**On the lattice parameter c, mean nearest-neighbour distance and longitudinal speed of sound of crystals of space group P31m that contain sulfur**

For 12 crystals of space group P31m that contain sulfur, lattice parameter c, mean nearest-neighbour distance and longitudinal speed of sound were calculated with PET-OMAD-S in UPET 0.3.1 and are tabulated below.

| crystal | c (Å) | mean nearest-neighbour distance (Å) | longitudinal speed of sound (km/s) |
|---|---|---|---|
| Cd3Hg3Te2SeS3 | 7.08 | 2.5882 | 3.2 |
| Cd3Hg3TeSe2S3 | 6.99 | 2.5740 | 3.3 |
| Cd6Se5S | 6.97 | 2.5883 | 3.6 |
| Zn6Te5S | 6.91 | 2.4999 | 3.9 |
| Mg6Te2SeS3 | 6.82 | 2.5154 | 4.5 |
| Cd6SeS5 | 6.77 | 2.5314 | 4.0 |
| MgZn5Te3S3 | 6.76 | 2.4264 | 4.2 |
| Al2GaAg3S6 | 6.74 | 2.3999 | 5.0 |
| AlGa2Ag3S6 | 6.74 | 2.4034 | 4.8 |
| Zn2CdHg3Se3S3 | 6.72 | 2.4405 | 3.5 |
| Zn6Te2SeS3 | 6.57 | 2.3863 | 4.4 |
| Zn6TeS5 | 6.35 | 2.3432 | 4.9 |

Values of mean nearest-neighbour distance run from 2.3432 Å (Zn6TeS5) up to 2.5883 Å (Cd6Se5S). Where the mean nearest-neighbour distance is larger, the lattice parameter c is usually larger too. This does not hold for Cd6SeS5 and Zn6Te5S. Although Cd6SeS5 has the larger mean nearest-neighbour distance (2.5314 Å against 2.4999 Å), its lattice parameter c of 6.77 Å is smaller than the 6.91 Å of Zn6Te5S.